Crystals that contain oxygen compared by mean nearest-neighbour distance, density and band gap

Calculations with PBE, run in CP2K, supplied the mean nearest-neighbour distance, density and band gap of the 9 crystals that contain oxygen collected in the table below.

```
crystal      structure  mean nearest-neighbour distance (Å)  density (g/cm³)  band gap (eV)
BaCO3              R32                                1.596              3.6          4.167
LaLuY2O6            Pm                                2.272              6.8          3.869
Ca2Al7GaO14         P1                                1.816              3.0          3.709
HfSi2GeO8           P2                                1.837              5.7          3.236
HfSiGe2N4O2         P1                                1.770              4.8          2.796
CaTiO3             R3m                                1.991              3.8          2.369
Zn3GaInO6          R3m                                2.006              5.8          0.905
ZrNb2Pb3O9          Pm                                2.173              8.1          0.000
ZnCoO2            P3m1                                1.994              5.3          0.000
```

Broadly speaking, a larger mean nearest-neighbour distance goes hand in hand with a higher density in this table. Not every crystal follows suit. Although LaLuY2O6 exceeds ZrNb2Pb3O9 in mean nearest-neighbour distance, with 2.272 Å against 2.173 Å, its density of 6.8 g/cm³ is lower than that of ZrNb2Pb3O9, which is 8.1 g/cm³. Ca2Al7GaO14 has the lowest density in the table (3.0 g/cm³), and ZrNb2Pb3O9 the highest (8.1 g/cm³). With a mean nearest-neighbour distance of 1.816 Å for Ca2Al7GaO14 and 1.837 Å for HfSi2GeO8, the two crystals are nearly matched, but their density is not, at 3.0 g/cm³ and 5.7 g/cm³.